## Distance to the site's neighbours and substitution energy for point defects in crystals that contain copper

Below are the distance to the site's neighbours and substitution energy of 16 point defects in crystals that contain copper, as calculated using HSE06 in the unnamed code.

| crystal | crystal structure | defect | mean distance to neighbours (Å) | substitution energy (eV) |
|---|---|---|---|---|
| Cu2ZnSnSe4 | I-4 | Li-doped, cell of 32 atoms | 2.50 | -1.585 |
| CuPd | CsCl type | Cd-doped, cell of 32 atoms | 2.68 | -0.827 |
| CuRh2Si | Heusler | Pd-doped, cell of 32 atoms | 2.55 | 0.168 |
| Cu2GeS3 | Imm2 | Cd-doped, cell of 30 atoms | 2.52 | 0.241 |
| CuSn | NiAs type | Ag-doped, cell of 32 atoms | 2.77 | 0.326 |
| Ti2Cu | I4/mmm | Ta-doped, cell of 27 atoms | 2.82 | 0.366 |
| ZnCu2SiS4 | Pmn2_1 | Cd-doped, cell of 32 atoms | 2.53 | 0.387 |
| Cu3Ge | P6_3/mmc | Ag-doped, cell of 24 atoms | 2.70 | 0.536 |
| Cu3Pd | Cu3Au type | Ag-doped, cell of 32 atoms | 2.65 | 0.711 |
| CuBC4N4 | P-43m | Ag-doped, cell of 40 atoms | 2.25 | 0.806 |
| Al3Cu2 | P-3m1 | Ge-doped, cell of 30 atoms | 2.55 | 1.037 |
| Ga4InCu3O8 | Pmm2 | Zn-doped, cell of 32 atoms | 2.10 | 1.605 |
| CuBSe2 | I-42d | I-doped, cell of 32 atoms | 2.44 | 2.564 |
| CuAsS | Pnma | N-doped, cell of 24 atoms | 1.93 | 2.575 |
| MgCu2O3 | Pmmn | N-doped, cell of 48 atoms | 1.98 | 3.662 |
| YCuO2 | R-3m | P-doped, cell of 52 atoms | 2.01 | 6.334 |

The highest substitution energy belongs to P-doped YCuO2 (6.334 eV) and the lowest to Li-doped Cu2ZnSnSe4 (-1.585 eV). There is a general tendency for the distance to the site's neighbours to be smaller where the substitution energy is higher. This does not hold for every pair. Ag-doped Cu3Ge has the higher substitution energy (0.536 eV against -1.585 eV for Li-doped Cu2ZnSnSe4), yet its distance to the site's neighbours is larger: 2.70 Å against 2.50 Å. Another exception concerns Ag-doped Cu3Pd and Cd-doped Cu2GeS3. Although Ag-doped Cu3Pd has the higher substitution energy of the two, 0.711 eV as opposed to 0.241 eV, its distance to the site's neighbours of 2.65 Å is larger than the 2.52 Å found for Cd-doped Cu2GeS3. Splitting the table, the 3 crystals that contain oxygen give a mean substitution energy of 3.867 eV and the others 0.562 eV. Defect energies are given for neutral defects, with atoms exchanged with the pure elements.